For 7 crystals of space group I4/mmm, the effective hole masses were computed with VASP using MGGAC. The values are collected in the table below. For the structures themselves, a prior relaxation with HSE06 was used. The column for mean atomic mass stands apart from the others, being derived from the formula rather than calculated.

```json
[
  {"crystal": "MgPb2SeS2", "mean atomic mass (u)": 97.0, "hole mass (mₑ)": 0.519},
  {"crystal": "MgSn2SeS2", "mean atomic mass (u)": 67.5, "hole mass (mₑ)": 0.227},
  {"crystal": "MgGe2SeS2", "mean atomic mass (u)": 52.1, "hole mass (mₑ)": 0.124},
  {"crystal": "Ca2PbO4", "mean atomic mass (u)": 50.2, "hole mass (mₑ)": 1.406},
  {"crystal": "Ca2HfO4", "mean atomic mass (u)": 46.1, "hole mass (mₑ)": 1.442},
  {"crystal": "Ca2SnO4", "mean atomic mass (u)": 37.6, "hole mass (mₑ)": 1.323},
  {"crystal": "Ca2ZrO4", "mean atomic mass (u)": 33.6, "hole mass (mₑ)": 1.445}
]
```

- Within this set, Ca2ZrO4 shows the largest effective hole mass and MgGe2SeS2 the smallest.
- The table shows a general tendency for the mean atomic mass to decrease with increasing effective hole mass, even if individual crystals depart from it.
- A comparison of MgPb2SeS2 with MgGe2SeS2 runs the other way. With 0.519 mₑ against 0.124 mₑ, the effective hole mass of MgPb2SeS2 is larger, while its mean atomic mass, 97.0 u against 52.1 u, is higher.
- A clear trend appears in MgGe2SeS2 0.124 mₑ, MgSn2SeS2 0.227 mₑ, MgPb2SeS2 0.519 mₑ: with each step down the group, the effective hole mass increases.

It should be kept in mind that calculations like these cannot tell whether all of the crystals can be made. Several exist only on paper.